Summary of elastic constant C11, density, elastic constant C13 and minimum optical phonon frequency in crystals of space group P-6m2

For 7 crystals of space group P-6m2, we calculated the elastic constant C11, density, elastic constant C13 and minimum optical phonon frequency with PET-MAD-S 1.6, using UPET 0.3.1, and collect the results here.

```
crystal,C11 (GPa),density (g/cm³),C13 (GPa),min. optical phonon at Γ (cm⁻¹)
Na8Al3InPb4,33,4.45,8,-43.3
Ba3SeS2,67,4.50,26,52.6
BaInPt,88,8.28,29,54.9
LaMg2Te3F,109,5.47,27,63.1
Zr2W3N5,467,12.20,122,70.9
TiW2CN2,499,12.47,125,122.3
Ta2NbCN2,511,12.37,131,100.6
```

As the density rises, the minimum optical phonon frequency mostly rises too, though not in every case. Compare BaInPt and LaMg2Te3F: BaInPt has the higher density, 8.28 g/cm³ against 5.47 g/cm³, yet its minimum optical phonon frequency of 54.9 cm⁻¹ is lower than the 63.1 cm⁻¹ found for LaMg2Te3F.

Imaginary phonon frequencies appear in the table as negative numbers. Their presence means this form of the structure is not stable.